## Table: shear modulus, Debye temperature and formation energy for crystals of space group Pmc2_1 that contain germanium

For 7 crystals of space group Pmc2_1 that contain germanium I calculated the shear modulus, Debye temperature and formation energy with PET-OMAD-S, using UPET, and the following table sets out the results.

| crystal | shear modulus (GPa) | elastic Debye temperature (K) | formation energy (eV/atom) |
|---|---|---|---|
| PdPtGe2 | 51 | 277.30 | -0.52 |
| Pd2SiGe | 53 | 335.13 | -0.56 |
| PdPtSiGe | 53 | 298.36 | -0.59 |
| Pt4Si3Ge | 60 | 293.57 | -0.68 |
| PdRuGe2 | 76 | 377.12 | -0.42 |
| SiGeSn2N4 | 80 | 500.42 | -0.31 |
| Zr2WMoSi4Ge4 | 90 | 452.50 | -0.35 |

Where the Debye temperature is higher, the formation energy is mostly higher as well. I would point to PdPtSiGe and PdPtGe2 as a case that goes against this. Although PdPtSiGe has the higher Debye temperature (298.36 K, compared with 277.30 K), its formation energy (-0.59 eV/atom) is lower than that of PdPtGe2 (-0.52 eV/atom). Among the 3 crystals that contain platinum, the formation energy averages -0.60 eV/atom. Among the others it averages -0.41 eV/atom. The formation energy ranges from -0.68 eV/atom for Pt4Si3Ge up to -0.31 eV/atom for SiGeSn2N4.